Here we look at 9 caesium vacancies. The table shows their outward shift of the neighbours and maximum atomic spin moment. We calculated these values with r2SCAN, using VASP.

| crystal | crystal structure | defect | mean outward shift of neighbours (Å) | max. spin moment of an atom (μB) |
|---|---|---|---|---|
| CsCl | rock salt | Cs vacancy, cell of 31 atoms | 0.16 | 0.1 |
| CsF | rock salt | Cs vacancy, cell of 31 atoms | 0.18 | 0.1 |
| CsGaS2 | C2/c | Cs vacancy, cell of 31 atoms | 0.02 | 0.1 |
| CsKHCl | P4mm | Cs vacancy, cell of 31 atoms | 0.20 | 0.1 |
| CsCdCl3 | cubic perovskite | Cs vacancy, cell of 39 atoms | 0.08 | 0.0 |
| Cs2ScCoBr6 | P-3m1 | Cs vacancy, cell of 29 atoms | 0.03 | 2.2 |
| Cs2ZrI3Br3 | R3m | Cs vacancy (site 2 of 2), cell of 35 atoms | 0.05 | 0.1 |
| Cs2Se | Pnma | Cs vacancy (3-fold site), cell of 23 atoms | 0.26 | 0.1 |
| Cs2BrCl | P4/mmm | Cs vacancy, cell of 31 atoms | 0.12 | 0.1 |

Which crystal has the largest outward shift of the neighbours? The answer is the Cs vacancy in Cs2Se, with 0.26 Å. The smallest outward shift of the neighbours is found for the Cs vacancy in CsGaS2, with 0.02 Å. We looked for a connection between the outward shift of the neighbours and the maximum atomic spin moment. In this table, none is clearly visible. The table contains 3 crystals that contain bromine. For these, the mean outward shift of the neighbours comes to 0.07 Å. For all others it comes to 0.15 Å.